# Results for films that contain bismuth: mean nearest-neighbour distance and electron affinity

Calculations with r2SCAN in the unnamed code yield the mean nearest-neighbour distance and electron affinity for 14 films that contain bismuth. These values make up the table.

| crystal | crystal structure | film | mean nearest-neighbour distance (Å) | electron affinity (eV) |
|---|---|---|---|---|
| BaSrBiCl(110) | P4/mmm | 6.6 Å | 3.25 | 2.4 |
| TlBiTe2(10-10) | R-3m | 7.9 Å | 3.01 | 4.4 |
| K2ZnCdBi2(11-20) | P-6m2 | 4.8 Å | 2.89 | 2.4 |
| Ga5Bi3Sb2(110) | – | 11 Å, Sb at the surface | 2.70 | 4.3 |
| YNiBi(110) | half-Heusler | 9.0 Å | 2.66 | 3.4 |
| Ga2BiSb(11-20) | R3m | 4.5 Å | 2.64 | 3.8 |
| LaBiTe2O(110) | P4/nmm | 8.5 Å | 2.64 | 4.0 |
| Cd2Ge2BiAs3(110) | – | 8 Å, Bi at the surface | 2.50 | 4.0 |
| Ba2FeBiO6(110) | Fm-3m | 8.7 Å | 2.09 | 4.1 |
| MgBi2O6(100) | P4_2/mnm | 9.7 Å | 2.05 | 7.2 |
| GaBiTeO6(11-20) | P312 | 5.2 Å | 1.89 | 4.8 |
| Bi2SeO6(110) | Ccce | 10.7 Å | 1.89 | 3.6 |
| TiAlBi2O6(11-20) | R-3 | 5.5 Å | 1.88 | 3.5 |
| BiVO4(101) | I4_1/a | 9.3 Å | 1.79 | 3.5 |

Ba2FeBiO6(110) and MgBi2O6(100) have nearly the same mean nearest-neighbour distance, 2.09 Å and 2.05 Å. Their electron affinities differ clearly, at 4.1 eV and 7.2 eV. Sorting the crystals by mean nearest-neighbour distance leaves their electron affinities without a recognizable pattern.